For this exercise we took 14 crystals that contain titanium and calculated their band gap and electronic permittivity with PBEsol, using Quantum ESPRESSO 7.5. The results are in the table. The structures used here came from an earlier relaxation with PBE.

| crystal | structure | band gap (eV) | electronic relative permittivity |
|---|---|---|---|
| NaTiTlF6 | F-43m | 3.816 | 2.46 |
| TiO2 | Fd-3m | 3.226 | 3.23 |
| SrTiO3 | cubic perovskite | 1.782 | 6.39 |
| TiO2 | P4_2/mnm | 1.809 | 7.95 |
| TiSiC2 | P3m1 | 1.073 | 12.88 |
| BaSrTi2O6 | I4mm | 1.804 | 5.94 |
| TiO2 | I4_1/amd | 2.068 | 6.73 |
| PbTiO3 | P4mm | 1.906 | 6.23 |
| KNaTiF6 | F-43m | 4.790 | 2.07 |
| BaTiO3 | R3m | 2.570 | 5.57 |
| ZrTiO4 | I-4m2 | 2.188 | 5.62 |
| TiO2 | P6_222 | 3.323 | 3.66 |
| SrTiO3 | Amm2 | 1.991 | 5.95 |
| BaTiO3 | Amm2 | 2.344 | 5.57 |

The electronic permittivity and the band gap tended to move in opposite directions. Crystals whose electronic permittivity was higher mostly had a band gap that was smaller. The trend did not hold for every pair. TiO2 (I4_1/amd) had the higher electronic permittivity (6.73 against 5.94), yet its band gap (2.068 eV) was larger than that of BaSrTi2O6 (1.804 eV). The highest electronic permittivity in the table belonged to TiSiC2, with 12.88, and the lowest to KNaTiF6, with 2.07.